**Calculated shear modulus, bulk modulus and transverse speed of sound of crystals of space group Fm-3m that contain fluorine**

I used VASP with PBEsol to calculate the shear modulus, bulk modulus and transverse speed of sound of 17 crystals of space group Fm-3m that contain fluorine, and the table lists the results.

| crystal | shear modulus (GPa) | bulk modulus (GPa) | transverse speed of sound (km/s) |
|---|---|---|---|
| Cs2PdF6 | 7.1 | 17.3 | 1.3 |
| Cs2NiF6 | 7.5 | 19.4 | 1.3 |
| Cs2SiF6 | 7.1 | 19.6 | 1.3 |
| Tl2SnF6 | 5.9 | 20.5 | 0.9 |
| Rb2SiF6 | 8.9 | 20.8 | 1.6 |
| NaPF6 | 9.1 | 21.1 | 2.0 |
| K2SiF6 | 10.9 | 22.8 | 2.0 |
| Na2MnF6 | 12.6 | 28.8 | 2.0 |
| Rb2NaInF6 | 22.9 | 41.1 | 2.3 |
| K2NaInF6 | 22.7 | 42.6 | 2.6 |
| K2NaScF6 | 25.0 | 44.0 | 3.0 |
| Rb2NaRhF6 | 24.9 | 45.9 | 2.4 |
| K2NaRhF6 | 24.3 | 48.1 | 2.6 |
| Cs2AlAgF6 | 12.4 | 52.8 | 1.5 |
| K2GaAgF6 | 12.7 | 56.3 | 1.8 |
| RbKMg2F6 | 47.3 | 74.0 | 3.6 |
| K2MgZnF6 | 41.1 | 77.3 | 3.4 |

A higher shear modulus usually goes together with a higher bulk modulus in this table. Compared with Cs2AlAgF6, Rb2NaInF6 has a higher shear modulus, 22.9 GPa against 12.4 GPa. Its bulk modulus, however, is lower: 41.1 GPa for Rb2NaInF6 and 52.8 GPa for Cs2AlAgF6.

K2NaScF6 and K2GaAgF6 also depart from the tendency. Although the shear modulus of K2NaScF6 is higher, at 25.0 GPa compared with 12.7 GPa for K2GaAgF6, its bulk modulus (44.0 GPa) is lower than that of K2GaAgF6 (56.3 GPa). Averaged over the 7 crystals that contain potassium, the bulk modulus is 52.2 GPa. For the rest of the table, the mean is 28.7 GPa. Among these crystals, the bulk modulus reaches its maximum of 77.3 GPa for K2MgZnF6 and its minimum of 17.3 GPa for Cs2PdF6. Although the shear modulus is almost equal for Na2MnF6 (12.6 GPa) and K2GaAgF6 (12.7 GPa), the bulk modulus is 28.8 GPa for Na2MnF6 and 56.3 GPa for K2GaAgF6.